The table below collects the maximum atomic orbital moments for 7 crystals that contain molybdenum, computed with PBEsol+SOC in VASP 6.6.1. These calculations start from structures relaxed earlier with another method, namely r2SCAN. One column doesn't come from the calculations at all. The mean atomic mass follows directly from each formula.

| crystal | mean atomic mass (u) | max. orbital moment of an atom (μB) |
|---|---|---|
| NbCo6Mo (P4/mmm) | 68 | 0.05 |
| NiMoO3 (R-3) | 41 | 0.10 |
| Ag4Mo (I4/m) | 105 | 0.07 |
| InMoO4 (Cmmm) | 46 | 0.04 |
| MoP2 (Pa-3) | 53 | 0.04 |
| NbCo4Mo (C2/m) | 71 | 0.06 |
| MoO2 (rutile) | 43 | 0.07 |

As for mean atomic mass and maximum atomic orbital moment, I can't see a clear link between them in these numbers.